# Crystals that contain lithium: mean nearest-neighbour distance, bulk modulus and shear modulus

The table lists mean nearest-neighbour distance, bulk modulus and shear modulus for 16 crystals that contain lithium. All values were calculated with SevenNet-0 in SevenNet.

| crystal | structure | mean nearest-neighbour distance (Å) | bulk modulus (GPa) | shear modulus (GPa) |
|---|---|---|---|---|
| Li8TiGeO8 | Amm2 | 1.8838 | 78 | 41 |
| Li7TiO6 | R3 | 1.9375 | 76 | 37 |
| Li4HgGeO4 | C2/m | 1.9447 | 69 | 38 |
| LiZnF3 | Pnma | 1.9788 | 73 | 31 |
| Li2TaSbO6 | R3 | 1.9845 | 130 | 89 |
| LiScF4 | R-3m | 2.1240 | 59 | 25 |
| NaLiSc2F8 | P2/m | 2.1261 | 59 | 16 |
| Li2Ga4CuAgS8 | Amm2 | 2.3423 | 51 | 23 |
| Li2Ga2TeSe3 | C2 | 2.5025 | 30 | 12 |
| Li2Zn3Te4 | P-43m | 2.7105 | 32 | 13 |
| Na2Li2SeS | R3m | 2.7156 | 28 | 9 |
| Li3Sb | Fm-3m | 2.8339 | 39 | 15 |
| Li2InCd | Heusler | 2.8964 | 28 | 9 |
| Li3Bi | Fm-3m | 2.9023 | 29 | 8 |
| CaLi5 | P6/mmm | 2.9809 | 19 | 9 |
| LiHf5 | P-62m | 2.9817 | 93 | 15 |

LiHf5 has the largest mean nearest-neighbour distance, at 2.9817 Å. Li8TiGeO8 has the smallest, at 1.8838 Å. Compare shear modulus and mean nearest-neighbour distance. In most cases, the crystal with the higher shear modulus has the smaller mean nearest-neighbour distance. Compare LiHf5 with Na2Li2SeS. LiHf5 has the higher shear modulus: 15 GPa against 9 GPa. Its mean nearest-neighbour distance is larger, though: 2.9817 Å against 2.7156 Å.